## Calculated elastic constant C11, elastic constant C12 and Debye temperature for crystals of two elements

So what's in the table: 8 crystals of two elements, with elastic constant C11, elastic constant C12 and Debye temperature for each, worked out using PET-OMAD-S in UPET.

| crystal | structure | C11 (GPa) | C12 (GPa) | elastic Debye temperature (K) |
|---|---|---|---|---|
| CaTl | CsCl type | 42.8 | 30.6 | 161.52 |
| Ge5Sn7 | P3m1 | 72.4 | 31.7 | 204.07 |
| MgSe | zinc blende | 52.2 | 40.2 | 208.20 |
| Zr2Fe | I4/mcm | 171.8 | 118.9 | 237.34 |
| TaV2 | cubic Laves | 250.5 | 142.6 | 292.43 |
| Nb3Os | Pm-3n | 363.4 | 131.8 | 366.05 |
| SnN3 | R-3m | 161.3 | 97.9 | 379.86 |
| Ru3Si2 | P-3m1 | 337.0 | 186.1 | 392.11 |

There's a general trend here: the higher the elastic constant C12, the higher the Debye temperature, more or less. It doesn't hold for TaV2 compared with SnN3. Its elastic constant C12 is higher (142.6 GPa against 97.9 GPa), yet its Debye temperature, at 292.43 K, is lower than that of SnN3, at 379.86 K. The highest Debye temperature in the table belongs to Ru3Si2, at 392.11 K, and the lowest to CaTl, at 161.52 K.